**Volume per atom and formation energy of crystals that contain cobalt**

For 9 crystals that contain cobalt, the table gives the volume per atom and formation energy as calculated with PBE+U using VASP 6.6.1. The mean atomic mass is not a calculated result but follows from the formula.

| crystal | mean atomic mass (u) | volume per atom (Å³) | formation energy (eV/atom) |
|---|---|---|---|
| Li5CoF8 (R-3m) | 18 | 10.3 | -2.927 |
| Co2NiP2O8 (P2_1/c) | 28 | 11.3 | -2.149 |
| FeCo4SbO8 (C2/m) | 39 | 11.5 | -1.573 |
| V2Fe2CoO8 (Cmce) | 31 | 11.8 | -1.989 |
| Sr3CoNiO6 (R-3c) | 43 | 13.1 | -2.302 |
| La8Co4O17 (C2) | 56 | 13.4 | -3.044 |
| K4CoNi3F12 (Im-3m) | 31 | 13.6 | -2.673 |
| CsMnCoF5 (Imma) | 43 | 17.7 | -2.717 |
| Gd8CoHg3 (P6_3mc) | 160 | 27.8 | -0.285 |

Gd8CoHg3 has the largest volume per atom in the table (27.8 Å³). The smallest belongs to Li5CoF8 (10.3 Å³). A higher mean atomic mass mostly goes with a larger volume per atom. Sr3CoNiO6 runs against this: its mean atomic mass is higher than that of K4CoNi3F12 (43 u against 31 u), yet its volume per atom is smaller (13.1 Å³ against 13.6 Å³). The 5 crystals that contain oxygen have a mean volume per atom of 12.2 Å³. The others average 17.4 Å³.